Below are 10 crystals of space group I4/m. For each one the band gap, lattice parameter a and formation energy were calculated with PW91, using SIESTA.

| crystal | band gap (eV) | a (Å) | formation energy (eV/atom) |
|---|---|---|---|
| Sr2ScVO6 | 1.36 | 5.59 | −3.168 |
| Sr2HfTiO6 | 2.64 | 5.68 | −3.404 |
| Sr2HfNbO6 | 0.00 | 5.76 | −3.211 |
| Sr2HfSnO6 | 3.61 | 5.79 | −2.878 |
| Sr2ZrHfO6 | 3.74 | 5.81 | −3.475 |
| Sr2HfPbO6 | 1.78 | 5.87 | −2.605 |
| Sr2TiRuS6 | 0.00 | 6.18 | −1.363 |
| Sr2TiIrS6 | 0.00 | 6.30 | −1.325 |
| Sr2TiOsS6 | 0.00 | 6.34 | −1.297 |
| Sr2TiMoS6 | 0.00 | 6.54 | −1.483 |

Sort the crystals by lattice parameter a. The formation energy then mostly grows as well. So a larger lattice parameter a tends to mean a higher formation energy. Compare Sr2ZrHfO6 and Sr2ScVO6. The lattice parameter a is larger for Sr2ZrHfO6, 5.81 Å against 5.59 Å. Still, the formation energy of Sr2ZrHfO6 is lower, −3.475 eV/atom against −3.168 eV/atom. On average, the lattice parameter a is 6.34 Å for the crystals that contain sulfur, of which there are 4. It is 5.75 Å for the rest. The lattice parameter a ranges from 5.59 Å for Sr2ScVO6 to 6.54 Å for Sr2TiMoS6.

Whether all of these crystals can be made is not shown by calculations of this kind. Some exist only on paper.